The table collects the calculated surface energy and mean nearest-neighbour distance of 6 films with (100) faces, obtained with PET-MAD-S 1.6 as implemented in UPET 0.3.1.

```
crystal        crystal structure    film  surface energy (J/m²)  mean nearest-neighbour distance (Å)
K5Br2Cl3(100)               C2/m   6.6 Å                  0.447                                2.979
Rh2IrSn(100)              I4/mmm   7.9 Å                  1.866                                2.683
SrSnP(100)                P4/nmm  10.8 Å                  0.763                                2.638
TiSi(100)                   Cmmm   5.4 Å                  1.797                                2.629
NbMo2(100)                  Fmmm   7.9 Å                  3.116                                2.590
WP(100)                     Pnma  11.4 Å                  2.453                                2.442
```

The mean nearest-neighbour distance is largest for K5Br2Cl3(100) (2.979 Å) and smallest for WP(100) (2.442 Å). Crystals with a higher surface energy tend to have a smaller mean nearest-neighbour distance. One deviation is seen for Rh2IrSn(100) compared with SrSnP(100): the surface energy is higher for Rh2IrSn(100) (1.866 J/m²) than for SrSnP(100) (0.763 J/m²), whereas the mean nearest-neighbour distance of Rh2IrSn(100) (2.683 Å) is larger than that of SrSnP(100) (2.638 Å).